## Computed band gap and electron affinity of single layers

The table lists the band gap and electron affinity of 8 single layers, calculated with PBE0@PBE in GPAW. The calculations use geometries relaxed earlier with r2SCAN+rVV10.

\begin{tabular}{lrr}
\hline
crystal & band gap (eV) & electron affinity (eV) \\
\hline
SnO & 4.07 & 2.30 \\
GeS & 3.09 & 2.76 \\
GeH & 2.72 & 2.83 \\
WTe2 & 2.23 & 3.01 \\
CdI2 & 4.10 & 3.21 \\
Ge2Bi2Se5 & 1.60 & 4.43 \\
Ge2Sb2S5 & 1.51 & 4.48 \\
MoO3 & 4.10 & 5.87 \\
\hline
\end{tabular}

The largest and smallest values of electron affinity are found for MoO3 (5.87 eV) and SnO (2.30 eV) respectively. The band gap and the electron affinity show no clear relation in this table. The band gap is almost equal for SnO and MoO3, at 4.07 eV and 4.10 eV. Their electron affinity differs clearly, with 2.30 eV against 5.87 eV.